The table lists volume per atom and band gap for 19 crystals of space group P-4m2, calculated at the r2SCAN level with GPAW. Some of these crystals exist only on paper, and calculations of this kind do not show whether all can be made.

```
crystal         volume per atom (Å³)  band gap (eV)
B2AsN                          9.560           0.15
Al3BP2N2                      12.918           0.75
Ba3SrCa2Mo2O12                14.637           2.46
Al2AsN                        15.687           0.00
W7Mo                          16.145           0.00
Ga2AsN                        16.639           0.00
GaBAs2                        18.038           0.76
YTaGa3Ag3                     18.377           0.00
In2PN                         20.195           0.00
Al3CuAs2S2                    20.629           1.61
Ca3Hf3Pb2C2                   21.083           0.00
SiSn2C                        21.243           0.00
Sr3Hf3In2C2                   23.279           0.00
MgZn3Se4                      23.487           2.17
ZrHfSe4                       23.912           0.64
ScAlAs2                       25.637           1.26
CdHgS2                        25.806           0.65
CdSnS2                        29.347           0.84
In2BiP                        31.482           0.00
```

The volume per atom is largest for In2BiP, at 31.482 Å³, and smallest for B2AsN, at 9.560 Å³. Across the table, the volume per atom gives little indication of the band gap. Crystals that contain boron (3 in total) average 13.505 Å³ in volume per atom, the others 21.724 Å³.